This table lists the volume per atom, bulk modulus and elastic constant C13 of 17 crystals that contain titanium, calculated with MACE-MPA-0 in MACE 0.3.16. The mean atomic mass column comes straight from the chemical formula, not from the calculations.

\begin{tabular}{lrrrr}
\hline
crystal & mean atomic mass (u) & volume per atom (Å³) & bulk modulus (GPa) & C13 (GPa) \\
\hline
TiMo3C4 (P-6m2) & 48 & 10.438 & 372 & 267.8 \\
TiMnBiAs (P3m1) & 97 & 20.082 & 68 & 53.9 \\
HfTi4Al2N7 (R3m) & 37 & 9.674 & 235 & 145.4 \\
CaTi2SnO6 (P4/mmm) & 35 & 11.991 & 184 & 114.8 \\
TiIr3Ru3Mo (P4mm) & 128 & 14.558 & 299 & 215.6 \\
TiTaN2 (P-6) & 64 & 10.730 & 273 & 164.0 \\
TiNbSiC (R3m) & 45 & 13.697 & 163 & 109.2 \\
ZrTi3NbN5 (I4mm) & 40 & 10.511 & 258 & 138.8 \\
LiTiSnBiO6 (R3) & 48 & 12.378 & 110 & 60.6 \\
TiTa2NbN4 (P3m1) & 70 & 10.433 & 309 & 165.9 \\
HfTi6C2N5 (R3m) & 40 & 10.093 & 268 & 169.9 \\
HfTi2N3 (P-3m1) & 53 & 10.324 & 255 & 165.8 \\
Ba2TiRuO6 (P4/mmm) & 52 & 13.300 & 163 & 120.0 \\
ZrTi3VN5 (I4mm) & 36 & 10.109 & 248 & 139.4 \\
TiV (I4\_1/amd) & 49 & 14.899 & 101 & 82.2 \\
TiAl2Rh (P4/mmm) & 51 & 14.851 & 156 & 145.6 \\
ZrTi2Si2 (I4/mmm) & 49 & 16.561 & 134 & 93.8 \\
\hline
\end{tabular}

Among these, TiMo3C4 has the highest elastic constant C13 (267.8 GPa) and TiMnBiAs has the lowest elastic constant C13 (53.9 GPa). In most cases, the crystals with a higher bulk modulus also show a higher elastic constant C13. Not every pair fits. The bulk modulus of CaTi2SnO6 is higher than that of TiAl2Rh (184 GPa against 156 GPa), and still the elastic constant C13 of CaTi2SnO6 is lower (114.8 GPa against 145.6 GPa). The mean elastic constant C13 is 182.3 GPa across the 3 crystals that contain carbon, compared with 129.0 GPa across the others.

Whether every one of these crystals can be made is not something these calculations show. A few exist only on paper.